### Calculated maximum gap near the Fermi level and distance to the site's neighbours for point defects in crystals that contain sulfur

Take 6 point defects in crystals that contain sulfur. Their maximum gap near the Fermi level and distance to the site's neighbours were worked out with PBEsol in ABINIT, and that is what the table shows.

| crystal | crystal structure | defect | max. gap near the Fermi level (eV) | mean distance to neighbours (Å) |
|---|---|---|---|---|
| BeS | zinc blende | 6.25% As | 2.25 | 2.192 |
| SiSeS | P1 | 25% P | 1.35 | 2.244 |
| Mg2Zn3CdS6 | P3m1 | 16.7% P | 0.93 | 2.386 |
| ZnS | P6_3mc | 25% In | 0.54 | 2.644 |
| MgPbSeS | P-6m2 | 25% Al, +1.6% biaxial strain in the (0001) plane | 0.30 | 2.725 |
| TaCu3S4 | P-43m | 25% Cl | 0.60 | 2.801 |

If you sort by maximum gap near the Fermi level, the distances to the site's neighbours tend to drop as you go, so a larger maximum gap near the Fermi level mostly goes with a smaller distance to the site's neighbours. The tendency does not hold for every pair. TaCu3S4 with 25% Cl has the larger maximum gap near the Fermi level (0.60 eV against 0.54 eV for ZnS with 25% In), yet its distance to the site's neighbours of 2.801 Å is larger than that of ZnS with 25% In, at 2.644 Å. If you run down the column, TaCu3S4 with 25% Cl has the largest distance to the site's neighbours at 2.801 Å, and BeS with 6.25% As has the smallest at 2.192 Å.